Below are the minimum direct gap and ionisation energy of 14 films with (110) faces. All values were calculated with HSE06@PBE using GPAW. PBEsol was used beforehand to relax the crystal structures.

```
crystal        crystal structure                    film  minimum direct gap (eV)  ionisation energy (eV)
SnSeS(110)                  Imma                  13.3 Å                     1.21                     6.4
BC2N(110)                 P222_1                  10.2 Å                     1.22                     6.0
In2AsP(110)                    –  8 Å, As at the surface                     1.72                     5.3
MgCdSe2(110)              Pmn2_1                   7.6 Å                     1.97                     6.1
CdTe(110)            zinc blende                   9.2 Å                     2.17                     5.7
RbAuO(110)                I4/mmm                  14.0 Å                     2.91                     4.4
GeS2(110)                  I-42d                   5.9 Å                     3.10                     7.4
ZnCd2Te3(110)             Cmc2_1                   4.4 Å                     3.20                     6.1
SiC(110)             zinc blende         6.2 Å, H-capped                     3.44                     5.8
ZnS(110)             zinc blende                   9.5 Å                     3.62                     6.9
Cd2As2O7(110)               C2/m                  10.9 Å                     3.93                     8.6
Si2N2O(110)                    –   9 Å, N at the surface                     5.37                     7.7
SiO2(110)                 rutile                  14.8 Å                     5.91                     9.3
ZrSiO4(110)             I4_1/amd                   4.7 Å                     5.94                     9.0
```

Of all entries, ZrSiO4(110) has the largest minimum direct gap, at 5.94 eV, and SnSeS(110) the smallest, at 1.21 eV. As a rule, a larger minimum direct gap goes with a higher ionisation energy in this table, though not in every case.

One exception is RbAuO(110): its minimum direct gap is larger than that of SnSeS(110) (2.91 eV against 1.21 eV), yet its ionisation energy is lower (4.4 eV against 6.4 eV). A further exception is SiC(110): its minimum direct gap of 3.44 eV is larger than the 1.97 eV of MgCdSe2(110), yet its ionisation energy, 5.8 eV, is lower than that of MgCdSe2(110) (6.1 eV). A mean minimum direct gap of 5.17 eV is found for the 4 crystals that contain silicon, against 2.50 eV for the others.